Calculated values of elastic constant C12 and longitudinal speed of sound across crystals that contain cadmium

Below we give the elastic constant C12 and longitudinal speed of sound for 18 crystals that contain cadmium, as calculated with CHGNet 0.3.0 in the chgnet package. The mean atomic mass column reflects the composition only and is not a result of the calculations.

```json
[
  {"crystal": "CdAg (WC type)", "C12 (GPa)": 51.4, "longitudinal speed of sound (km/s)": 2.67, "mean atomic mass (u)": 110.14},
  {"crystal": "Mg2Cd3Te5 (I-4m2)", "C12 (GPa)": 32.5, "longitudinal speed of sound (km/s)": 2.94, "mean atomic mass (u)": 102.38},
  {"crystal": "CdS (zinc blende)", "C12 (GPa)": 39.9, "longitudinal speed of sound (km/s)": 3.26, "mean atomic mass (u)": 72.23},
  {"crystal": "CdCo4HgO8 (F-43m)", "C12 (GPa)": 69.4, "longitudinal speed of sound (km/s)": 3.69, "mean atomic mass (u)": 48.34},
  {"crystal": "ZnCd3S4 (P-43m)", "C12 (GPa)": 47.9, "longitudinal speed of sound (km/s)": 3.89, "mean atomic mass (u)": 66.36},
  {"crystal": "HfCd2 (cubic Laves)", "C12 (GPa)": 119.1, "longitudinal speed of sound (km/s)": 4.07, "mean atomic mass (u)": 134.44},
  {"crystal": "MgCd2HgO4 (R3m)", "C12 (GPa)": 78.2, "longitudinal speed of sound (km/s)": 4.13, "mean atomic mass (u)": 64.21},
  {"crystal": "Mg2Cd3S5 (I-4m2)", "C12 (GPa)": 42.7, "longitudinal speed of sound (km/s)": 4.25, "mean atomic mass (u)": 54.61},
  {"crystal": "CdO (wurtzite)", "C12 (GPa)": 89.8, "longitudinal speed of sound (km/s)": 4.28, "mean atomic mass (u)": 64.20},
  {"crystal": "Cd5CoO6 (P3m1)", "C12 (GPa)": 81.4, "longitudinal speed of sound (km/s)": 4.42, "mean atomic mass (u)": 59.75},
  {"crystal": "MgCd2O3 (P3m1)", "C12 (GPa)": 72.7, "longitudinal speed of sound (km/s)": 4.47, "mean atomic mass (u)": 49.52},
  {"crystal": "CaCdCo4O8 (F-43m)", "C12 (GPa)": 80.6, "longitudinal speed of sound (km/s)": 4.57, "mean atomic mass (u)": 36.87},
  {"crystal": "MgCd2CuO4 (R3m)", "C12 (GPa)": 74.9, "longitudinal speed of sound (km/s)": 4.68, "mean atomic mass (u)": 47.08},
  {"crystal": "CdCO3 (R-3c)", "C12 (GPa)": 85.2, "longitudinal speed of sound (km/s)": 4.82, "mean atomic mass (u)": 34.48},
  {"crystal": "MgCdCo4O6 (P3m1)", "C12 (GPa)": 82.1, "longitudinal speed of sound (km/s)": 4.93, "mean atomic mass (u)": 39.04},
  {"crystal": "La2CdNiO6 (R-3)", "C12 (GPa)": 123.0, "longitudinal speed of sound (km/s)": 5.00, "mean atomic mass (u)": 54.49},
  {"crystal": "CdCoO2 (P4/mmm)", "C12 (GPa)": 147.3, "longitudinal speed of sound (km/s)": 5.49, "mean atomic mass (u)": 50.84},
  {"crystal": "Ti2CdNiO6 (R3)", "C12 (GPa)": 129.1, "longitudinal speed of sound (km/s)": 5.91, "mean atomic mass (u)": 36.28}
]
```

The elastic constant C12 and the longitudinal speed of sound follow a common trend: where the elastic constant C12 is higher, the longitudinal speed of sound is usually higher too. Compared with MgCd2CuO4, HfCd2 has a higher elastic constant C12 (119.1 GPa against 74.9 GPa), yet a lower longitudinal speed of sound (4.07 km/s against 4.68 km/s), contrary to the trend. The table spans longitudinal speed of sound values between 2.67 km/s, for CdAg, and 5.91 km/s, for Ti2CdNiO6. We split the table into the 12 crystals that contain oxygen and the others. Their mean longitudinal speed of sound is 4.70 km/s and 3.51 km/s, respectively.